Outward shift of the neighbours and maximum shift of a host atom of point defects in crystals that contain oxygen

For 10 point defects in crystals that contain oxygen, outward shift of the neighbours and maximum shift of a host atom were computed using rigid-ion Morse in LAMMPS 22 Jul 2025, and the results are collected below.

```
crystal    crystal structure                                                                        defect  mean outward shift of neighbours (Å)  max. shift of a host atom (Å)
Mg3ZnO4                 R-3m                                           Mg-on-Zn antisite, cell of 32 atoms                                  0.01                            0.0
Mg2ZnO3                 Immm  Zn-on-Mg antisite, +1.5% biaxial strain in the (001) plane, cell of 30 atoms                                 −0.02                            0.0
Mg2Zn3O5                 R3m                             Mg-on-Zn antisite (site 1 of 3), cell of 30 atoms                                  0.02                            0.0
MgZn3O4                  R3m                                           Zn-on-Mg antisite, cell of 32 atoms                                 −0.02                            0.0
Ba2ZrSnO6              Fm-3m                                           Sn-on-Zr antisite, cell of 40 atoms                                 −0.03                            0.0
SiGeO4                  Cmmm                                           Si-on-Ge antisite, cell of 24 atoms                                 −0.04                            0.1
ZrTiGe2O8               Immm                                           Ti-on-Zr antisite, cell of 48 atoms                                 −0.10                            0.1
ZrTiO4                 I-4m2  Ti-on-Zr antisite, +1.6% biaxial strain in the (001) plane, cell of 30 atoms                                 −0.09                            0.1
ScAl3O6                P-3m1                             Sc-on-Al antisite (5-fold site), cell of 40 atoms                                  0.14                            0.2
SnSiO4               P-42_1m                                           Sn-on-Si antisite, cell of 24 atoms                                  0.14                            0.2
```

The 3 crystals that contain zirconium have a mean outward shift of the neighbours of −0.07 Å. The others average 0.03 Å. Within this set, the outward shift of the neighbours cannot be read off from the maximum shift of a host atom.